## Electronic permittivity, lattice parameter a and maximum zone-centre phonon frequency without LO shift for a set of crystals with the cubic perovskite structure

What follows is a table of 14 crystals with the cubic perovskite structure with their electronic permittivity, lattice parameter a and maximum zone-centre phonon frequency without LO shift, each value calculated with PBEsol in the unnamed plane-wave code.

```
crystal,electronic relative permittivity,a (Å),"max. phonon at Γ, no LO shift (cm⁻¹)"
SrSiO3,3.98,3.65,623.1
SrTiO3,6.31,3.89,533.7
NaMgF3,1.96,3.91,539.4
PbTiO3,8.60,3.92,484.6
TaAgO3,6.67,3.95,553.6
KTaO3,5.46,3.99,527.7
KMgF3,2.12,3.99,462.0
RbMgF3,2.25,4.06,400.8
CsTaO3,6.35,4.09,420.1
RbZnF3,2.57,4.11,367.8
CsMgF3,2.52,4.18,305.2
BaZrO3,4.93,4.18,502.4
RbCaF3,2.19,4.44,399.7
CsBaI3,3.10,6.62,126.3
```

The maximum zone-centre phonon frequency without LO shift and the lattice parameter a broadly run against each other here, so that a higher maximum zone-centre phonon frequency without LO shift usually comes with a smaller lattice parameter a. Not every pair fits, though. BaZrO3 has a maximum zone-centre phonon frequency without LO shift of 502.4 cm⁻¹ and RbMgF3 one of 400.8 cm⁻¹, so BaZrO3 is the one with the higher maximum zone-centre phonon frequency without LO shift, and still its lattice parameter a of 4.18 Å is larger than the 4.06 Å of RbMgF3. Take NaMgF3 3.91 Å, KMgF3 3.99 Å, RbMgF3 4.06 Å, CsMgF3 4.18 Å, where one element moves down its group and the rest stay the same. The lattice parameter a goes up at every step. Of all the crystals in the table, CsBaI3 has the largest lattice parameter a, at 6.62 Å, while SrSiO3 has the smallest, at 3.65 Å. The 3 crystals that contain caesium have a mean lattice parameter a of 4.96 Å, while the others average 4.01 Å.